Here I have collected band gap and electron affinity for 14 films with (100) faces. All values were calculated with PBEsol, using CP2K.

```
crystal,crystal structure,film,band gap (eV),electron affinity (eV)
Al2GaInN4(100),I-4,11.4 Å,0.3,4.4
Pb2SeS(100),Pmn2_1,6.4 Å,0.5,4.0
Sc2GeTe4(100),I-4m2,5.8 Å,0.6,4.4
Sr2TiO4(100),I4/mmm,7.7 Å,2.4,1.6
Si2GeC(100),Pmn2_1,8.5 Å,0.3,4.6
BaSrZrTiO6(100),I-4,8.6 Å,2.8,3.3
GeTe(100),–,"12 Å, Ge at the surface",0.4,3.9
SrCaTi2O6(100),I-42m,8.1 Å,2.5,3.9
Ga5Sb4As(100),I-4,14.3 Å,0.6,4.2
ZnSiN2(100),Pna2_1,10.5 Å,2.1,3.7
YScInN3(100),C2/m,9.8 Å,0.9,2.5
ZnGeN2(100),Pna2_1,10.8 Å,1.0,4.5
KLaTiO4(100),P4/nmm,3.8 Å,3.7,1.7
KLaTi2O6(100),I-42m,8.2 Å,2.3,3.8
```

There is a tendency for the band gap to go down as the electron affinity goes up, with some exceptions. For ZnGeN2(100) and GeTe(100) the order is different: ZnGeN2(100) has the larger electron affinity (4.5 eV versus 3.9 eV), while its band gap (1.0 eV) is larger than that of GeTe(100) (0.4 eV). SrCaTi2O6(100) and YScInN3(100) form another exception: SrCaTi2O6(100) has the larger electron affinity (3.9 eV against 2.5 eV), yet its band gap, 2.5 eV, is larger than the 0.9 eV of YScInN3(100). Of all entries, Si2GeC(100) shows the largest electron affinity (4.6 eV) and Sr2TiO4(100) the smallest (1.6 eV).